This memo reports band gap and electron affinity for 15 films with (100) faces. All values come from LDA calculations in SIESTA 5.4.2. Before these runs, PBEsol relaxes each crystal structure.

```
crystal         crystal structure             film  band gap (eV)  electron affinity (eV)
Mg3Zn2O5(100)                C2/m           13.0 Å           0.29                     4.0
GeSn2C(100)                Pmn2_1            3.9 Å           0.77                     4.0
Si3Ge2Sn(100)                Imm2  8.0 Å, H-capped           0.87                     3.6
Al5As4P(100)                I-4m2            8.0 Å           1.10                     4.4
Ga2AsCl(100)               Pmn2_1            8.0 Å           1.23                     4.2
Ga2SeS(100)                Pmn2_1            7.5 Å           1.26                     4.6
Ga3AsN2(100)                 Imm2            6.9 Å           1.32                     4.1
Si5Sn(100)                  I-4m2  4.0 Å, H-capped           1.45                     3.4
SiGe3(100)                  P-4m2  5.9 Å, H-capped           1.46                     3.2
GaInO3(100)                  C2/m           19.1 Å           1.62                     5.3
Zn3Hg2Te5(100)              I-4m2            4.4 Å           1.88                     3.3
MgCdF4(100)                  Cmmm           10.4 Å           3.01                     5.3
MgSiO3(100)                  C2/m           15.5 Å           3.11                     3.7
LiTaO3(100)                  Cmcm            9.9 Å           3.22                     4.6
CsHF2(100)                 I4/mcm           15.3 Å           6.39                     1.2
```

We see no clear trend linking the band gap to the electron affinity in these data.